**Crystals of three elements and their calculated density and mean nearest-neighbour distance**

For this part of the work we calculated the density and mean nearest-neighbour distance of 17 crystals of three elements, using rVV10 as implemented in VASP 6.6.1, and the results are collected in the table below. Unlike the other columns, the mean atomic mass was not calculated but taken from the formula of each crystal.

```
crystal   structure  density (g/cm³)  mean nearest-neighbour distance (Å)  mean atomic mass (u)
H3CCl        P2_1/c             1.42                               1.2347                  10.1
Al3BN4        P-6m2             2.46                               1.7485                  18.5
AlB2P3         P3m1             2.54                               2.0930                  23.6
Si4GeC3        P3m1             3.34                               1.9704                  27.6
CoH2O2         C2/m             3.81                               1.2030                  18.6
Al2SbAs         R3m             3.81                               2.5563                  62.7
TiPBr          P3m1             3.91                               2.5206                  52.9
ScVBr6        P-31m             4.05                               2.5862                  71.9
SiPbP2          R3m             4.62                               2.3733                  74.3
Sc2GeTe4       R-3m             5.28                               2.9381                  96.1
GeSb2Se4        R3m             5.49                               2.8313                  90.3
Sb2TeSe        P3m1             5.91                               3.0111                 112.5
HfTiSe6          Pm             6.26                               2.5953                  87.5
TiPdTe4        P2/m             6.59                               2.7797                 110.8
Ni3PtSi4         Pm             7.52                               2.3343                  60.4
ZnPb2F6      I4/mmm             7.70                               2.2410                  66.0
Re2SeS3        P3m1             7.95                               2.4484                  91.3
```

Of all the entries, Sb2TeSe shows the largest mean nearest-neighbour distance, namely 3.0111 Å, and CoH2O2 the smallest, namely 1.2030 Å. The table suggests that a larger mean nearest-neighbour distance goes, more often than not, with a higher mean atomic mass.

This tendency does not hold everywhere. Al2SbAs has a larger mean nearest-neighbour distance than SiPbP2 (2.5563 Å against 2.3733 Å), yet its mean atomic mass of 62.7 u is lower than the 74.3 u of SiPbP2. With a mean nearest-neighbour distance of 2.5206 Å against 2.2410 Å for ZnPb2F6, TiPBr too has the larger mean nearest-neighbour distance of its pair, and yet its mean atomic mass, at 52.9 u, is lower than the 66.0 u found for ZnPb2F6.